Below are calculated values for 10 crystals of four elements. The table gives the elastic constant C33, volume per atom, elastic constant C44 and Young's modulus, computed with PET-OMat-S in UPET 0.3.1.

| crystal | structure | C33 (GPa) | volume per atom (Å³) | C44 (GPa) | Young's modulus (GPa) |
|---|---|---|---|---|---|
| Rb2HfCdTe4 | P-6m2 | 13.8 | 42.7 | 6.1 | 10.4 |
| InAu2PdSb | P3m1 | 97.8 | 22.4 | 34.5 | 29.8 |
| Mg2Zn4Te3S3 | P3m1 | 87.9 | 25.9 | 14.3 | 52.4 |
| Ba2MgHgO4 | P4/mmm | 69.5 | 19.4 | 8.4 | 54.3 |
| GaInBiP | R3m | 91.1 | 29.8 | 19.2 | 60.8 |
| Sr2AgAuSb2 | P-6m2 | 49.7 | 29.1 | 19.9 | 63.1 |
| Mg3ZnC4N8 | R-3m | 353.2 | 11.1 | 8.0 | 79.3 |
| BaSnP2O8 | P-3m1 | 77.8 | 15.3 | 35.5 | 89.8 |
| Hf2Si2PI | P4mm | 78.7 | 19.5 | 50.5 | 126.8 |
| Ti2CrMo5N8 | P3m1 | 679.4 | 9.8 | 185.5 | 463.4 |

The Young's modulus and the volume per atom tend to move in opposite directions. A higher Young's modulus usually comes with a smaller volume per atom. An exception to the trend: GaInBiP has a higher Young's modulus than InAu2PdSb (60.8 GPa against 29.8 GPa), but a larger volume per atom (29.8 Å³ against 22.4 Å³). The volume per atom is largest for Rb2HfCdTe4 (42.7 Å³) and smallest for Ti2CrMo5N8 (9.8 Å³). Whether every crystal in this list can be made is not shown by these calculations. Some are known only on paper.